Elastic constant C13, Poisson's ratio and volume per atom across crystals that contain arsenic

Below are 13 crystals that contain arsenic. For each, elastic constant C13, Poisson's ratio and volume per atom were computed with SevenNet-l3i5 in SevenNet.

```
crystal                C13 (GPa)  Poisson's ratio  volume per atom (Å³)
Ga2InSbAs2 (P3m1)          27.31           0.2918                 27.62
Al5AsP4 (R3m)              45.80           0.2949                 21.28
ThAsTe (P4/nmm)            52.03           0.3429                 27.60
TaNb3Ge4Sb2As2 (I4mm)     106.11           0.3175                 18.43
In6SbAs2P3 (P-4m2)         35.82           0.2830                 29.13
Ca2Sc2As2C (P-6m2)         47.79           0.3446                 23.05
BaTaAsO2 (P4/mmm)          35.99           0.2863                 17.94
GaBSbAs (R3m)              46.66           0.3143                 20.76
Al3AsPN (P3m1)             56.42           0.3471                 17.94
GaInAsN (P3m1)             36.90           0.3359                 19.65
Al2In4As3P3 (P3m1)         35.19           0.2838                 26.04
BaFe2AsP (I4mm)            51.77           0.2890                 19.09
In7As3P4 (R3m)             30.78           0.2792                 27.77
```

Crystals with a higher Poisson's ratio tend to have a higher elastic constant C13. Compare GaInAsN with BaFe2AsP. The Poisson's ratio is 0.3359 for GaInAsN and 0.2890 for BaFe2AsP. The elastic constant C13 is 36.90 GPa and 51.77 GPa. So GaInAsN has the higher Poisson's ratio and yet the lower elastic constant C13.